# Mean nearest-neighbour distance and density for crystals of space group P4/mmm

For 11 crystals of space group P4/mmm, the mean nearest-neighbour distance and density below were calculated with AM05 using VASP.

| crystal | mean nearest-neighbour distance (Å) | density (g/cm³) |
|---|---|---|
| ZrWN2 | 2.206 | 11.72 |
| HfNbCN | 2.227 | 11.07 |
| FePd | 2.642 | 10.26 |
| SrMgTe2 | 3.173 | 4.76 |
| Ca2TiSnO6 | 2.098 | 4.63 |
| Ba2HfNbO6 | 2.230 | 7.59 |
| Na2TiMoO6 | 2.033 | 4.14 |
| LuYAl2O6 | 1.984 | 6.97 |
| SnPbSe2 | 3.022 | 7.27 |
| La2Y2O | 2.651 | 6.32 |
| ScGaN2 | 2.181 | 5.67 |

Across these crystals, mean nearest-neighbour distance and density vary without a clear connection. Crystals that contain nitrogen (3 in the table) average 9.49 g/cm³ in density, the remaining ones 6.49 g/cm³.

The density is highest for ZrWN2 and lowest for Na2TiMoO6, at 11.72 g/cm³ and 4.14 g/cm³. Similar mean nearest-neighbour distance does not imply similar density: ZrWN2 and ScGaN2 have 2.206 Å and 2.181 Å but 11.72 g/cm³ and 5.67 g/cm³.